### Table of minimum direct gaps for crystals of two elements

I calculated the minimum direct gaps of 8 crystals of two elements with PBE0@PBE, using GPAW 26.7.0, and collect the results in the table below. For the geometries, I used structures relaxed beforehand with a different method, r2SCAN. I obtained the mean atomic mass from the chemical formula alone, not from the calculations.

| crystal | structure | mean atomic mass (u) | minimum direct gap (eV) |
|---|---|---|---|
| GaP | wurtzite | 50.3 | 2.86 |
| InP | wurtzite | 72.9 | 2.02 |
| B2S3 | P3_121 | 23.6 | 3.84 |
| AlP | wurtzite | 29.0 | 3.89 |
| AlN | P6_3/mmc | 20.5 | 5.41 |
| CdSe | zinc blende | 95.7 | 2.07 |
| CO2 | I-42d | 14.7 | 11.06 |
| BP | wurtzite | 20.9 | 4.27 |

As a rule, though not without exception, a crystal with a larger minimum direct gap has a lower mean atomic mass here. The trend breaks down for AlP relative to B2S3. Its minimum direct gap is larger, at 3.89 eV against 3.84 eV, but its mean atomic mass is higher, at 29.0 u against 23.6 u.

In this set, the minimum direct gap is largest for CO2 and smallest for InP, at 11.06 eV and 2.02 eV respectively. Along BP 4.27 eV, AlP 3.89 eV, GaP 2.86 eV, InP 2.02 eV, where one element descends its group, each step brings a drop in the minimum direct gap.